Calculations with optB88-vdW in CP2K gave the work function and density of states near the Fermi level shown here. The set covers 8 films with (001) faces. Relaxation of the structures preceded these runs and used r2SCAN.

| crystal | crystal structure | film | work function (eV) | DOS within 0.2 eV of the Fermi level (states/eV per atom) |
|---|---|---|---|---|
| PtGe(001) | Pnma | 15.2 Å | 4.79 | 0.358 |
| BaPt4Si4(001) | I4/m | 9.2 Å | 4.23 | 0.366 |
| HfMo2Si6(001) | C222 | 13.0 Å | 4.50 | 0.394 |
| NbC(001) | rock salt | 6.7 Å | 3.99 | 0.398 |
| AuSn4(001) | Ccce | 9.8 Å | 4.45 | 0.422 |
| TiNbN2(001) | I4_1/amd | 8.6 Å | 3.28 | 0.482 |
| Nb2Mo3(001) | C2/m | 13.7 Å | 4.00 | 0.815 |
| Rh(001) | fcc | 9.4 Å | 5.44 | 1.530 |

Of all entries, Rh(001) shows the highest density of states near the Fermi level, 1.530 states/eV per atom. At the other end is PtGe(001), with 0.358 states/eV per atom. Plotted against the work function, the density of states near the Fermi level shows no clear pattern.